# Table of longitudinal speed of sound, Poisson's ratio and bulk modulus for crystals of three elements

The table below lists 10 crystals of three elements with their longitudinal speed of sound, Poisson's ratio and bulk modulus, all calculated with PBEsol in the unnamed plane-wave code.

```
crystal    structure  longitudinal speed of sound (km/s)  Poisson's ratio  bulk modulus (GPa)
YSc5N6          C2/m                                 9.3            0.197              202.48
Al2GaN3       Cmc2_1                                 9.1            0.256              197.02
AlFe2Si      Heusler                                 8.0            0.257              234.68
NiRuSi2       Pmn2_1                                 7.2            0.264              212.71
Ca3TaO4        Pm-3m                                 6.7            0.255              153.70
Ga4AsP3         Amm2                                 5.8            0.242               80.89
Ta2Al5Ru      P4/mmm                                 5.7            0.282              155.28
ScZnNi          Cmcm                                 5.5            0.299              117.40
Sr5Br8Cl2       P4/n                                 3.4            0.285               29.13
Pb2TeSe         Pmmm                                 3.2            0.260               48.85
```

There is a general tendency for the longitudinal speed of sound to be higher in crystals whose bulk modulus is higher. Compare AlFe2Si with YSc5N6. Although the bulk modulus of AlFe2Si (234.68 GPa) is higher than that of YSc5N6 (202.48 GPa), the longitudinal speed of sound of AlFe2Si (8.0 km/s) is lower than that of YSc5N6 (9.3 km/s). For the bulk modulus, the two extremes are AlFe2Si, at 234.68 GPa, and Sr5Br8Cl2, at 29.13 GPa. The 3 crystals that contain aluminium have a mean bulk modulus of 195.66 GPa, while the others have a mean of 120.74 GPa.